We begin with a table of 6 films with (001) faces that contain oxygen, giving the mean nearest-neighbour distance and surface energy of each as calculated with SevenNet-l3i5 in the program SevenNet 0.13.0.

| crystal | crystal structure | film | mean nearest-neighbour distance (Å) | surface energy (J/m²) |
|---|---|---|---|---|
| LiAlO2(001) | P4_12_12 | 9.4 Å | 1.78 | 1.592 |
| GeO2(001) | rutile | 4.3 Å | 1.79 | 2.046 |
| ScGaO3(001) | C2/m | 5.9 Å | 1.88 | 1.139 |
| ZrTiO4(001) | I4_1/a | 7.8 Å | 1.90 | 0.738 |
| Hf2N2O(001) | C2/c | 7.2 Å | 2.05 | 1.321 |
| NaGdO2(001) | I4_1/amd | 5.3 Å | 2.28 | 0.649 |

The highest surface energy in the table belongs to GeO2(001), at 2.046 J/m², and the lowest to NaGdO2(001), at 0.649 J/m². As a general tendency, where the mean nearest-neighbour distance is larger, the surface energy is lower. Compare GeO2(001) with LiAlO2(001): GeO2(001) has the larger mean nearest-neighbour distance, 1.79 Å as against 1.78 Å, and yet its surface energy (2.046 J/m²) is higher than that of LiAlO2(001) (1.592 J/m²).